The table lists the formation energy, band gap on the k-point mesh and net spin moment per atom of 20 crystals that contain iron, calculated with PBE+U in VASP. Zero stands for any gap under 0.1 eV.

```
crystal      structure  formation energy (eV/atom)  gap on the k-point mesh (eV)  net moment per atom (μB)
CsIn2FeF10        Pmma                      −2.840                          3.71                      0.00
EuFe4Ge2      P4_2/mnm                      −0.133                          0.00                      0.27
GdFeGe2O7         Cmme                      −2.434                          1.96                      1.09
Rb2Fe2Ge2O7         Cm                      −1.898                          1.80                      0.61
Gd2Cr15Fe2        R-3m                       0.285                          0.00                      1.00
Fe3PbSeO8         Fdd2                      −1.294                          0.66                      0.31
GdFe12B6          R-3m                      −0.289                          0.00                      0.64
FeCu4F7          F-43m                      −1.660                          0.34                      0.00
Fe4SiO7             P3                      −1.968                          1.73                      0.08
NaFeAgO2        Cmc2_1                      −1.118                          0.00                      0.80
K9TiFe2F18       P-3m1                      −3.057                          0.00                      0.30
Li2MgFeF7         Ima2                      −3.168                          4.03                      0.46
FeCo2WO6            P1                      −1.671                          1.22                      1.00
Li4FeAgO4         Aea2                      −1.715                          2.07                      0.50
Fe6HgO8          Fm-3m                      −1.221                          0.00                      1.47
Fe9Ni3O16         Pmm2                      −1.561                          1.69                      0.07
FeNiAu2F7         Imma                      −1.753                          0.37                      0.27
Mn2CrFe3O8        R-3m                      −1.963                          1.56                      0.57
Mn6FeSbO12          Cm                      −1.857                          0.00                      1.45
Gd3Tl10Fe         Pmmm                       0.065                          0.00                      1.44
```

In most cases the band gap on the k-point mesh is smaller where the formation energy is higher. For Fe9Ni3O16 and K9TiFe2F18 the trend does not hold: Fe9Ni3O16 has the higher formation energy (−1.561 eV/atom, −3.057 eV/atom for K9TiFe2F18), and its band gap on the k-point mesh of 1.69 eV is larger than the 0.00 eV of K9TiFe2F18. A further deviation occurs for Fe3PbSeO8 and Mn6FeSbO12. With formation energy values of −1.294 eV/atom and −1.857 eV/atom, Fe3PbSeO8 has the higher formation energy, yet its band gap on the k-point mesh (0.66 eV) is larger than that of Mn6FeSbO12 (0.00 eV).